Using VASP 6.6.1, I obtained the work function and surface energy of 14 films with (001) faces at the PBE level. These calculated values are listed in the table.

| crystal | crystal structure | film | work function (eV) | surface energy (J/m²) |
|---|---|---|---|---|
| CdO(001) | rock salt | 7.2 Å | 5.027 | 0.55 |
| TiSiGe(001) | P2/c | 9.1 Å | 4.652 | 1.60 |
| PdGe(001) | Pnma | 9.5 Å | 4.563 | 1.17 |
| Al2Co(001) | P2/m | 6.3 Å | 4.412 | 1.65 |
| NbW2Si6(001) | C2/m | 18.1 Å | 4.248 | 2.51 |
| Ti3Sn(001) | Cmcm | 4.7 Å | 4.218 | 1.51 |
| GaAu(001) | Pnma | 16.1 Å | 4.107 | 0.80 |
| TiSi(001) | Pnma | 12.5 Å | 4.064 | 2.43 |
| TaAsP(001) | P2/m | 12.0 Å | 3.852 | 2.14 |
| Mg2Zn(001) | C2/c | 12.5 Å | 3.819 | 0.58 |
| CuS(001) | Cmcm | 13.7 Å | 3.736 | 0.56 |
| ZrPtSi(001) | Pnma | 3.8 Å | 3.560 | 2.05 |
| Ti2NbN3(001) | I4/mmm | 19.4 Å | 3.222 | 1.29 |
| Na(001) | Pm-3n | 10.8 Å | 2.600 | 0.23 |

I see no systematic connection between the surface energy and the work function in these data. Although the work function is almost equal for GaAu(001) (4.107 eV) and TiSi(001) (4.064 eV), the surface energy is 0.80 J/m² for the former and 2.43 J/m² for the latter.